This table holds calculated values, not measured ones: the minimum direct gap, density and volume per atom of 10 crystals of space group I-4, obtained with AM05 in SIESTA 5.4.2. I did not calculate the mean atomic mass. It comes directly from the chemical formula. Calculations of this kind do not show whether all of these crystals can be made, and some of them exist only on paper.

```
crystal    minimum direct gap (eV)  density (g/cm³)  volume per atom (Å³)  mean atomic mass (u)
Cu2ZnSnS4                    0.266            4.586                19.890                    55
AlGaAu2S4                    0.538            6.109                21.026                    77
ZnIn2Te4                     0.939            5.761                33.163                   115
Si4Ge5Sn                     1.045            4.288                23.008                    59
AlGaIn2N4                    1.068            6.014                13.197                    48
BBiO4                        1.139            5.750                13.660                    47
MgIn2Te4                     1.164            5.151                35.198                   109
AlGaAg2S4                    1.597            4.313                21.209                    55
Na2AlGaS4                    3.170            2.451                22.942                    34
LaScNb2O8                    3.448            5.587                12.326                    41
```

A larger volume per atom usually goes with a higher mean atomic mass here. Compare Na2AlGaS4 with Cu2ZnSnS4. Although Na2AlGaS4 has the larger volume per atom, 22.942 Å³ against 19.890 Å³, its mean atomic mass of 34 u is lower than that of Cu2ZnSnS4, 55 u.

The mean volume per atom is 27.186 Å³ for the 3 crystals that contain indium and 19.152 Å³ for all other crystals here. The largest volume per atom in the table belongs to MgIn2Te4, at 35.198 Å³, and the smallest to LaScNb2O8, at 12.326 Å³.